Calculations with PBEsol, performed in VASP, provide the minimum optical phonon frequency, formation energy and maximum zone-centre phonon frequency without LO shift of the 11 crystals of space group F-43m shown below.

| crystal | min. optical phonon at Γ (cm⁻¹) | formation energy (eV/atom) | max. phonon at Γ, no LO shift (cm⁻¹) |
|---|---|---|---|
| GaCu2Ag | 130 | −0.001 | 191 |
| TiNi4SiO8 | 153 | −1.647 | 759 |
| LiLu4AlSe8 | 39 | −1.577 | 329 |
| LiZrAlPd | 186 | −0.651 | 411 |
| LaTiAlSnO6 | −148 | −2.876 | 804 |
| Cu2AuSb | 53 | 0.199 | 109 |
| CsLiNiF6 | −197 | −2.051 | 634 |
| BaMgAgN | −169 | 0.401 | 166 |
| BaZnFeH6 | −241 | −0.107 | 1721 |
| CsNaGeBr6 | −30 | −1.091 | 213 |
| BaSrZrTiO6 | −78 | −3.311 | 805 |

- Crystals with a higher formation energy generally have a lower maximum zone-centre phonon frequency without LO shift.
- The tendency does not hold for BaZnFeH6 and CsLiNiF6: BaZnFeH6 has the higher formation energy of the two, −0.107 eV/atom against −2.051 eV/atom, but its maximum zone-centre phonon frequency without LO shift, 1721 cm⁻¹, is higher than that of CsLiNiF6, 634 cm⁻¹.
- Separating the 3 crystals that contain oxygen from the rest gives mean formation energy values of −2.611 eV/atom and −0.610 eV/atom respectively.

Imaginary phonon frequencies appear in the table with a negative sign. Their presence means that the structure, as given, is not stable.